**Results for crystals that contain carbon: effective hole mass, mean nearest-neighbour distance and formation energy**

For 6 crystals that contain carbon, the effective hole mass, mean nearest-neighbour distance and formation energy were calculated with r2SCAN, using the unnamed code. The values are collected below.

```json
[
  {"crystal": "GaInC3N6", "structure": "R3c", "hole mass (mₑ)": 2.0, "mean nearest-neighbour distance (Å)": 1.3844, "formation energy (eV/atom)": -0.081},
  {"crystal": "LiCSN", "structure": "R3m", "hole mass (mₑ)": 1.4, "mean nearest-neighbour distance (Å)": 1.4757, "formation energy (eV/atom)": -0.452},
  {"crystal": "SiC11", "structure": "Cm", "hole mass (mₑ)": 0.5, "mean nearest-neighbour distance (Å)": 1.5627, "formation energy (eV/atom)": 0.297},
  {"crystal": "B3PC6N2", "structure": "P1", "hole mass (mₑ)": 0.4, "mean nearest-neighbour distance (Å)": 1.5902, "formation energy (eV/atom)": 0.044},
  {"crystal": "GeSiC2", "structure": "P3m1", "hole mass (mₑ)": 0.5, "mean nearest-neighbour distance (Å)": 1.9089, "formation energy (eV/atom)": -0.001},
  {"crystal": "SiGe4Sn3C8", "structure": "Fmm2", "hole mass (mₑ)": 0.4, "mean nearest-neighbour distance (Å)": 1.9943, "formation energy (eV/atom)": 0.433}
]
```

The effective hole mass and the mean nearest-neighbour distance tend to run against each other. A larger effective hole mass usually comes with a smaller mean nearest-neighbour distance. One case against the tendency: GeSiC2 has an effective hole mass of 0.5 mₑ and B3PC6N2 one of 0.4 mₑ, but the mean nearest-neighbour distance of GeSiC2 (1.9089 Å) is larger than that of B3PC6N2 (1.5902 Å). The mean nearest-neighbour distance ranges from 1.3844 Å for GaInC3N6 up to 1.9943 Å for SiGe4Sn3C8.